Properties of crystals that contain gold: volume per atom and density

This table contains volume per atom and density of 13 crystals that contain gold, computed at the AM05 level with SIESTA. The mean atomic mass was obtained from the formula, not from the calculations.

```
crystal    structure  mean atomic mass (u)  volume per atom (Å³)  density (g/cm³)
Cs3KAu4        Im-3m                153.21                 35.94             7.08
RbAu3PBr        P3m1                131.21                 28.42             7.67
InAuSb2         C2/m                138.83                 24.46             9.42
LuAuGe        P6_3mc                148.19                 19.57            12.57
Cu5AuSn6       P-3m1                102.25                 19.16             8.86
Zr2InCuAu       Cmmm                111.56                 18.83             9.84
NaAuO           Cmme                 78.65                 18.74             6.97
InAg2Au        P-3m1                131.88                 18.39            11.91
NaAgAu2O2       Cmme                 92.80                 17.95             8.58
MgAu       CsCl type                110.64                 17.55            10.47
LiCdAu6       P4/mmm                162.65                 16.86            16.02
AuW        CsCl type                190.41                 16.21            19.51
ZnAu       CsCl type                131.18                 15.31            14.22
```

The density ranges from 6.97 g/cm³ for NaAuO to 19.51 g/cm³ for AuW. In general, the density is lower where the volume per atom is larger. An exception is seen for LuAuGe and NaAgAu2O2: LuAuGe has the larger volume per atom of the two (19.57 Å³ against 17.95 Å³), yet its density is higher (12.57 g/cm³ against 8.58 g/cm³). That LuAuGe is denser than NaAgAu2O2 despite a larger volume per atom is due to the mass of its atoms. On average they weigh 148.19 u, compared with 92.80 u in NaAgAu2O2, and density is mean atomic mass over volume per atom.